Table of band gaps for crystals of three elements

For 13 crystals of three elements, we calculated the band gaps with PBE+D3(BJ), using GPAW 26.7.0. The results are collected in the table below. We used structures that had previously been relaxed with PBE. The mean atomic mass in the table is not a calculated quantity. It follows directly from the chemical formula.

<table>
<tr><th>crystal</th><th>structure</th><th>band gap (eV)</th><th>mean atomic mass (u)</th></tr>
<tr><td>AlGaO3</td><td>R-3</td><td>3.76</td><td>29</td></tr>
<tr><td>BeSiN2</td><td>I-42d</td><td>3.55</td><td>16</td></tr>
<tr><td>LiNO3</td><td>R-3c</td><td>3.03</td><td>14</td></tr>
<tr><td>Al3BiO6</td><td>R3</td><td>2.70</td><td>39</td></tr>
<tr><td>Al2GaP3</td><td>Cm</td><td>1.69</td><td>36</td></tr>
<tr><td>AlGa5P6</td><td>Cm</td><td>1.68</td><td>47</td></tr>
<tr><td>Cs2PbCl6</td><td>Fm-3m</td><td>1.43</td><td>76</td></tr>
<tr><td>AlInP2</td><td>R3m</td><td>1.40</td><td>51</td></tr>
<tr><td>Al3SbAs2</td><td>Imm2</td><td>1.12</td><td>59</td></tr>
<tr><td>CaCd2As2</td><td>P-3m1</td><td>0.20</td><td>83</td></tr>
<tr><td>Al2AsN</td><td>P3m1</td><td>0.00</td><td>36</td></tr>
<tr><td>ZnHg2Te3</td><td>Imm2</td><td>0.00</td><td>142</td></tr>
<tr><td>MgInAg2</td><td>Heusler</td><td>0.00</td><td>89</td></tr>
</table>

On the whole, the mean atomic mass falls as the band gap rises. Compare Cs2PbCl6 and Al2AsN. Cs2PbCl6 has the larger band gap, 1.43 eV against 0.00 eV, yet the mean atomic mass of Cs2PbCl6, at 76 u, is higher than the 36 u of Al2AsN. The mean band gap is 3.16 eV among the 3 entries that contain oxygen and 1.11 eV among those that do not.

It is worth keeping in mind that PBE+D3(BJ) usually yields band gaps smaller than the measured ones.